Computed Poisson's ratio, effective hole mass and band gap of crystals of space group P-43m

We calculated Poisson's ratio, effective hole mass and band gap for 10 crystals of space group P-43m. The method was PBEsol, and the program was VASP.

```
crystal      Poisson's ratio  hole mass (mₑ)  band gap (eV)
Hg3PbSe4              0.4371           1.435           0.31
Ti4Ni3PtGe4           0.2843           0.787           0.31
Zr3TiPd4Sn4           0.3047           0.666           0.50
Hf4Ni4GeSn3           0.2519           0.541           0.42
Al4P3N                0.2767           0.397           0.42
Sn3P4                 0.2240           0.373           0.61
MgZn3Te4              0.3205           0.225           1.33
Li4Mg4BiAs3           0.2058           0.216           0.59
Al4Sb3As              0.2725           0.174           0.73
Li4Zn4As3P            0.2031           0.145           0.89
```

Sorting by the effective hole mass roughly sorts the crystals by the Poisson's ratio as well, in the same direction. One exception involves Hf4Ni4GeSn3 and MgZn3Te4. Of the two, Hf4Ni4GeSn3 has the larger effective hole mass, 0.541 mₑ to 0.225 mₑ. Its Poisson's ratio, at 0.2519, is lower than the 0.3205 of MgZn3Te4. Hg3PbSe4 has the highest Poisson's ratio in the table, at 0.4371. Li4Zn4As3P has the lowest, at 0.2031.

Measured band gaps are usually larger than those from PBEsol.